Unnamed-code calculations at the rVV10 level gave the change in volume per atom, substitution energy and distance to the site's neighbours of 9 phosphorus-doped crystals shown in the table.

```
crystal	crystal structure	defect	change in volume (%)	substitution energy (eV)	mean distance to neighbours (Å)
WMo3Te7Se	P3m1	P-doped, cell of 48 atoms	-0.769	0.166	2.42
C	R-3m	P-doped, cell of 64 atoms	3.778	3.401	1.72
TaS2	R3m	P-doped, cell of 24 atoms	-0.349	1.948	2.49
TaSe2	R3m	P-doped, cell of 24 atoms	-0.588	0.669	2.47
Sn2TeSeS2	Cm	P-doped, cell of 24 atoms	-0.073	1.197	2.65
In3Se4	R-3m	P-doped, cell of 28 atoms	-0.487	1.190	2.56
PdSe2	Pa-3	P-doped, cell of 24 atoms	-1.318	-0.119	2.44
W2Mo2TeS7	P3m1	P-doped, cell of 36 atoms	-0.326	1.617	2.45
WMo2Te4Se2	P3m1	P-doped, cell of 63 atoms	-0.512	0.367	2.41
```

For most crystals in the table, a higher substitution energy corresponds to a larger change in volume per atom. One exception is P-doped TaS2. Its substitution energy is higher than that of P-doped Sn2TeSeS2 (1.948 eV against 1.197 eV), but its change in volume per atom, -0.349 %, is smaller than that of P-doped Sn2TeSeS2, -0.073 %. The change in volume per atom is largest for P-doped C (3.778 %) and smallest for P-doped PdSe2 (-1.318 %). For the 6 crystals that contain selenium, the mean change in volume per atom is -0.625 %. The rest have a mean of 1.034 %. The defect energies refer to neutral defects, with atoms exchanged with the pure elements.